Consider 11 films with (010) faces. For each of them, minimum direct gap, electron affinity and ionisation energy were calculated with SCAN, using VASP, and the results are collected in the table. Before these calculations, all structures were relaxed with a different method, r2SCAN.

```
crystal	crystal structure	film	minimum direct gap (eV)	electron affinity (eV)	ionisation energy (eV)
TiO2(010)	Pbca	4.6 Å	3.8	4.686	8.5
V2CdO6(010)	C2/m	5.4 Å	3.0	4.980	7.9
Ge2SnN4(010)	P2_1/m	6.4 Å	0.9	5.374	6.2
Ge2SiN4(010)	P2_1/m	4.5 Å	0.8	5.503	6.2
RbAuI3(010)	C2/m	11.8 Å	1.1	5.042	6.2
InAgS2(010)	Pna2_1	12.3 Å	1.4	4.652	6.0
Ta2O5(010)	Cmmm	19.7 Å	2.3	4.585	5.9
CaH2(010)	Pnma	3.5 Å	4.2	1.682	5.8
CaCd2C3N6(010)	C2/m	10.7 Å	3.1	2.669	5.5
In3SbAsP(010)	Cm	4.4 Å	1.8	3.591	5.2
B3SbAs2(010)	Imm2	15.7 Å	1.3	4.708	4.9
```

Of all entries, CaH2(010) shows the largest minimum direct gap (4.2 eV), while Ge2SiN4(010) shows the smallest (0.8 eV). Electron affinity and minimum direct gap tend to move in opposite directions here, a larger electron affinity mostly coming with a smaller minimum direct gap.

Compare TiO2(010) with In3SbAsP(010). With 4.686 eV against 3.591 eV, TiO2(010) has the larger electron affinity, and still its minimum direct gap is larger: 3.8 eV against 1.8 eV. For V2CdO6(010) the electron affinity is 4.980 eV, for RbAuI3(010) it is 5.042 eV, nearly equal. Their minimum direct gap, however, is 3.0 eV and 1.1 eV respectively.